# Crystals that contain silicon: formation energy and mean nearest-neighbour distance

For 10 crystals that contain silicon, the formation energy and mean nearest-neighbour distance were calculated with PBEsol using VASP, and the results are given below. The mean atomic mass is not a calculated result but follows directly from the chemical formula.

```
crystal      structure  formation energy (eV/atom)  mean atomic mass (u)  mean nearest-neighbour distance (Å)
Mg2SiH2O5         Imm2                       -2.34                    16                               1.4704
NaGaSiGeO6          C2                       -2.20                    29                               1.7704
HfSiGeO6            P1                       -2.64                    42                               1.6978
Si5Ge3           P-43m                        0.01                    45                               2.3748
Si3GeAs4O2          P1                       -0.62                    49                               1.9633
Si7Ge3Pb2           Cm                        0.19                    69                               2.4223
Ni7PtSiGe7          Cm                       -0.41                    71                               2.3331
Pd4Si3Ge          P2_1                       -0.59                    73                               2.4410
SiSn3               P1                        0.14                    96                               2.6146
Pt2Ir2SiGe3         Pm                       -0.54                   128                               2.4518
```

For most crystals in the table, a higher mean atomic mass is accompanied by a larger mean nearest-neighbour distance. Against this tendency, the mean nearest-neighbour distance of HfSiGeO6 (1.6978 Å) is smaller than that of NaGaSiGeO6 (1.7704 Å), even though the mean atomic mass of HfSiGeO6 (42 u) is higher than that of NaGaSiGeO6 (29 u).